The following table gives the calculated static permittivity, electronic permittivity and Poisson's ratio of 7 crystals of space group I4_1/amd that contain oxygen. The calculations were carried out with PBEsol in VASP.

| crystal | static relative permittivity | electronic relative permittivity | Poisson's ratio |
|---|---|---|---|
| LuPO4 | 9 | 3.397 | 0.30 |
| LaPO4 | 10 | 3.422 | 0.36 |
| SnO2 | 10 | 4.183 | 0.35 |
| LaVO4 | 12 | 4.260 | 0.36 |
| BSbO4 | 12 | 4.530 | 0.26 |
| ZrTiO4 | 22 | 5.226 | 0.37 |
| NbBiO4 | 88 | 5.287 | 0.37 |

Crystals with a higher static permittivity tend to have a higher Poisson's ratio as well. An exception is provided by BSbO4 and LaPO4. The static permittivity is higher for BSbO4, at 12 compared with 10, yet the Poisson's ratio of BSbO4 is lower, at 0.26 compared with 0.36.